Below are 7 crystals that contain cadmium with their minimum direct gaps, as calculated in PySCF 2.15.1 with PBEsol0. These calculations start from structures that had already been relaxed with PBE. The mean atomic mass is not a calculated result. It follows directly from the formula.

```json
[
  {"crystal": "CdS (wurtzite)", "minimum direct gap (eV)": 2.43, "mean atomic mass (u)": 72.2},
  {"crystal": "Cd4SeS3 (Pmm2)", "minimum direct gap (eV)": 2.18, "mean atomic mass (u)": 78.1},
  {"crystal": "Cd2HgS3 (P3m1)", "minimum direct gap (eV)": 1.61, "mean atomic mass (u)": 86.9},
  {"crystal": "CdSe (wurtzite)", "minimum direct gap (eV)": 1.73, "mean atomic mass (u)": 95.7},
  {"crystal": "Cd2HgSe3 (P3m1)", "minimum direct gap (eV)": 1.00, "mean atomic mass (u)": 110.4},
  {"crystal": "CdTe (wurtzite)", "minimum direct gap (eV)": 1.78, "mean atomic mass (u)": 120.0},
  {"crystal": "Cd2HgTe3 (P3m1)", "minimum direct gap (eV)": 1.24, "mean atomic mass (u)": 134.7}
]
```

There is a rough trend that the minimum direct gap is smaller where the mean atomic mass is higher. The trend breaks for CdTe and Cd2HgS3. CdTe has a mean atomic mass of 120.0 u and Cd2HgS3 one of 86.9 u, yet the minimum direct gap is 1.78 eV for CdTe and 1.61 eV for Cd2HgS3, so larger for CdTe. CdS comes out with the largest minimum direct gap, at 2.43 eV, while Cd2HgSe3 has the smallest minimum direct gap, at 1.00 eV. Here is a series where one element moves down its group: CdS 2.43 eV, CdSe 1.73 eV, CdTe 1.78 eV. The minimum direct gap goes up at some steps and down at others. The 3 crystals that contain mercury have a mean minimum direct gap of 1.28 eV, the others one of 2.03 eV.